# Calculated minimum direct gap, minimum optical phonon frequency and refractive index of crystals that contain tin

This table contains 9 crystals that contain tin. Their minimum direct gap, minimum optical phonon frequency and refractive index were computed with PBEsol in VASP.

```
crystal	structure	minimum direct gap (eV)	min. optical phonon at Γ (cm⁻¹)	long-wavelength refractive index
Zn3SnSe2S2	Cmm2	1.523	37.27	2.99
SiGeSn2O8	C2	2.634	63.54	1.77
HfSnS4	I-4	1.644	62.98	2.41
HfSnO4	F-43m	3.827	20.70	1.51
HfSn3O8	P2	2.309	119.93	2.15
Hf3SnO8	P-43m	3.971	115.36	2.27
Mg2GeSnO6	C2/m	2.322	75.10	2.02
SrSnO3	cubic perovskite	2.156	60.26	2.07
Si5SnC6	P31m	2.296	186.31	2.77
```

A general tendency is observed for the refractive index to fall as the minimum direct gap rises. An exception is formed by Hf3SnO8 and Mg2GeSnO6: Hf3SnO8 has the larger minimum direct gap (3.971 eV against 2.322 eV), yet its refractive index is higher (2.27 against 2.02). Crystals that contain oxygen, 6 in number, average 1.96 in refractive index, while the remaining crystals average 2.72.